### A table of density of states near the Fermi level and mean nearest-neighbour distance for crystals that contain gallium

We calculated the density of states near the Fermi level and mean nearest-neighbour distance for 10 crystals that contain gallium and collected the results in the table below. The method was PBEsol, and the program was GPAW.

<table>
<tr><th>crystal</th><th>structure</th><th>DOS within 0.2 eV of the Fermi level (states/eV per atom)</th><th>mean nearest-neighbour distance (Å)</th></tr>
<tr><td>Ca2GaPb</td><td>Amm2</td><td>0.332</td><td>3.0113</td></tr>
<tr><td>LuGa2Pt</td><td>P4/mmm</td><td>0.482</td><td>2.8593</td></tr>
<tr><td>AlGa</td><td>CsCl type</td><td>0.402</td><td>2.8247</td></tr>
<tr><td>MgGaCd</td><td>I-4m2</td><td>0.429</td><td>2.8229</td></tr>
<tr><td>Ga4CdNiBi4</td><td>C222</td><td>0.509</td><td>2.7043</td></tr>
<tr><td>Li2Ga2InAs</td><td>P3m1</td><td>0.256</td><td>2.7040</td></tr>
<tr><td>ZrGa</td><td>Pnma</td><td>0.559</td><td>2.6621</td></tr>
<tr><td>GaAlAs2</td><td>P-3m1</td><td>0.367</td><td>2.6380</td></tr>
<tr><td>LaYGa2S6</td><td>P4/mmm</td><td>0.229</td><td>2.5190</td></tr>
<tr><td>Ti3Ga2Pt3B</td><td>Amm2</td><td>0.796</td><td>2.4333</td></tr>
</table>

In this set of crystals, the density of states near the Fermi level told us little about the mean nearest-neighbour distance. We saw no clear pattern between them. The density of states near the Fermi level was highest for Ti3Ga2Pt3B at 0.796 states/eV per atom and lowest for LaYGa2S6 at 0.229 states/eV per atom.